Calculated surface energy, mean nearest-neighbour distance, density of states near the Fermi level and work function of films with (110) faces

The table below gives the surface energy, mean nearest-neighbour distance, density of states near the Fermi level and work function for 9 films with (110) faces. All values were obtained from LDA calculations carried out in CP2K.

```
crystal      crystal structure    film  surface energy (J/m²)  mean nearest-neighbour distance (Å)  DOS within 0.2 eV of the Fermi level (states/eV per atom)  work function (eV)
ZrAlC2(110)             P4/mmm   6.8 Å                   1.41                                 2.14                                                        0.6               4.553
CoSi2(110)            fluorite   9.4 Å                   2.11                                 2.27                                                        0.6               5.114
AlCo(110)            CsCl type  10.0 Å                   2.54                                 2.38                                                        0.6               5.027
AlNi(110)            CsCl type  16.2 Å                   1.95                                 2.42                                                        0.4               4.865
MgNi(110)            CsCl type   8.5 Å                   1.27                                 2.51                                                        0.5               3.757
MoSi2(110)              I4/mmm   9.1 Å                   2.58                                 2.52                                                        0.4               4.705
TiAg(110)               P4/nmm   8.1 Å                   1.99                                 2.75                                                        1.1               4.236
YAl(110)             CsCl type  15.1 Å                   1.36                                 3.04                                                        0.5               3.667
YMg(110)             CsCl type  10.8 Å                   1.09                                 3.22                                                        1.2               3.918
```

A larger mean nearest-neighbour distance is, for most of the crystals, accompanied by a smaller work function. Comparing AlCo(110) and ZrAlC2(110) shows a deviation from this behaviour, since AlCo(110) combines a larger mean nearest-neighbour distance (2.38 Å against 2.14 Å) with a work function that is larger (5.027 eV against 4.553 eV). Values of the mean nearest-neighbour distance span the interval between 2.14 Å, found for ZrAlC2(110), and 3.22 Å, found for YMg(110). A comparison of MgNi(110) and MoSi2(110) reveals a clear difference in work function (3.757 eV and 4.705 eV) despite nearly equal values of the mean nearest-neighbour distance (2.51 Å and 2.52 Å).